Using rev-vdW-DF2 calculations run in Quantum ESPRESSO, the mean nearest-neighbour distances were determined for 13 crystals of space group P3m1. The results are shown below. Unlike the other columns, the mean atomic mass does not come from the calculations. It is fixed by the formula of each crystal.

| crystal | mean nearest-neighbour distance (Å) | mean atomic mass (u) |
|---|---|---|
| SnPb2I6 | 3.2388 | 144 |
| Hf2PtSn2Se10 | 2.6698 | 105 |
| Nb2Te2SeS | 2.6329 | 92 |
| Nb2W2Te3Se5 | 2.6279 | 111 |
| W3MoTe3Se5 | 2.6132 | 119 |
| ZnPbS2 | 2.4634 | 84 |
| TiWSe2S2 | 2.4621 | 76 |
| GeS | 2.4491 | 52 |
| Ge5PbC2 | 2.2544 | 74 |
| MgGe2SnO5 | 2.0385 | 41 |
| Al2B4P3N3 | 1.8236 | 19 |
| Al3B3P2N4 | 1.8138 | 19 |
| SiC | 1.7952 | 20 |

Sorting the crystals by mean atomic mass reveals a general tendency for the mean nearest-neighbour distance to be larger where the mean atomic mass is higher. A counterexample is provided by W3MoTe3Se5, whose mean atomic mass of 119 u is higher than the 105 u of Hf2PtSn2Se10, while its mean nearest-neighbour distance of 2.6132 Å is smaller than that of Hf2PtSn2Se10, which is 2.6698 Å. The mean nearest-neighbour distance ranges from 1.7952 Å for SiC to 3.2388 Å for SnPb2I6.